The table lists the Debye temperature and mean nearest-neighbour distance of 9 crystals of space group C222, calculated with MACE-MPA-0 in MACE.

| crystal | elastic Debye temperature (K) | mean nearest-neighbour distance (Å) |
|---|---|---|
| AuPdSn8 | 126.06 | 2.838 |
| CoAgSn8 | 163.60 | 2.719 |
| CoAuSn8 | 168.76 | 2.720 |
| CoCuSn8 | 177.34 | 2.707 |
| Al8CuPtIr2 | 355.19 | 2.579 |
| Al8NiRhIr2 | 392.08 | 2.521 |
| HfSiGe2O8 | 540.80 | 1.871 |
| Al2B4P5N | 650.28 | 1.932 |
| Al2B4PN5 | 982.52 | 1.721 |

Of the crystals listed, Al2B4PN5 has the highest Debye temperature, at 982.52 K, and AuPdSn8 the lowest Debye temperature, at 126.06 K. Where the mean nearest-neighbour distance is larger, the Debye temperature is mostly lower. An exception is CoAuSn8: its mean nearest-neighbour distance is larger than that of CoAgSn8 (2.720 Å against 2.719 Å), yet its Debye temperature is higher (168.76 K against 163.60 K). A mean Debye temperature of 158.94 K holds for the 4 crystals that contain tin, and one of 584.17 K for the others. The series CoCuSn8 177.34 K, CoAgSn8 163.60 K, CoAuSn8 168.76 K changes one element down a group, but the Debye temperature neither rises nor falls throughout.